**Crystals of three elements: band gap, effective hole mass and volume per atom**

For 8 crystals of three elements we computed the band gap, effective hole mass and volume per atom at the rVV10 level in the unnamed plane-wave code. The results are given in the following table. We list the mean atomic mass for reference. It is taken from the formula rather than computed.

```
crystal,structure,band gap (eV),mean atomic mass (u),hole mass (mₑ),volume per atom (Å³)
MoTeS,Cm,0.7,85.2,1.2,22.791
HfPtS4,C2/m,0.4,83.6,0.8,21.339
BePbS2,P-6m2,1.0,70.1,1.5,25.247
MgPbO2,P4mm,1.4,65.9,1.2,18.137
Zn2Al2Se5,P-3m1,0.4,64.4,0.6,23.346
Mo4TeS7,Cm,0.6,61.3,0.9,19.577
AlBAs2,Amm2,0.4,46.9,0.7,22.994
AlB3N4,C2/m,2.8,14.4,1.6,9.319
```

The effective hole mass and the band gap mostly move together here. A crystal with a larger effective hole mass usually also has a larger band gap. One exception is BePbS2 compared with MgPbO2: BePbS2 has the larger effective hole mass of the two (1.5 mₑ against 1.2 mₑ), yet its band gap is smaller (1.0 eV against 1.4 eV).